# Calculated values of basal-plane lattice thermal conductivity at 300 K and effective electron mass for crystals that contain aluminium

The following table gives calculated values of the basal-plane lattice thermal conductivity at 300 K and effective electron mass for 9 crystals that contain aluminium. All calculations were carried out with PBEsol in VASP.

```
crystal,basal-plane lattice thermal conductivity at 300 K (W/(m K)),electron mass (mₑ)
Sc2Al3InN6 (P-3m1),14,0.453
Al2S3 (R-3c),10,0.450
AlBP2 (P3m1),59,0.411
YScAl2N4 (R-3m),10,0.323
Al4As3P (I-42m),45,0.301
AlGa2BN4 (P-42m),89,0.289
Al2CdS4 (I-4),7,0.265
AlGaIn2N4 (I-4),54,0.118
InAlSb2 (P3m1),13,0.042
```

Across these crystals, the basal-plane lattice thermal conductivity at 300 K did not follow the effective electron mass in any recognisable way.

Calculations of this kind did not show whether all of these crystals could be made, and some of them existed only on paper.